We calculated the formation energy and lattice parameter c of 8 crystals of space group Cmce that contain germanium with PBE, using VASP 6.6.1. The results are summarized in the table. The mean atomic mass is not a result of the calculations. It follows directly from the formula. Not all of these crystals have necessarily been made. Calculations like these cannot tell, and some exist only on paper.

| crystal | formation energy (eV/atom) | c (Å) | mean atomic mass (u) |
|---|---|---|---|
| Tm2Al2CoGe4 | -0.46 | 7.566 | 82 |
| MnRuSi2Ge2 | -0.18 | 8.394 | 60 |
| Mn2GeSn2 | 0.06 | 6.707 | 84 |
| Dy2AlFe2Ge4 | -0.43 | 7.490 | 84 |
| Zr2Ni3Si2Ge2 | -0.67 | 6.984 | 62 |
| Y2Ni3Ge4 | -0.63 | 7.256 | 72 |
| Er2AlNi2Ge4 | -0.54 | 7.401 | 85 |
| Mn2Cr2NiGe4 | 0.12 | 6.761 | 63 |

Knowing the formation energy of a crystal here says little about its lattice parameter c. The largest lattice parameter c in the table belongs to MnRuSi2Ge2, at 8.394 Å, and the smallest to Mn2GeSn2, at 6.707 Å.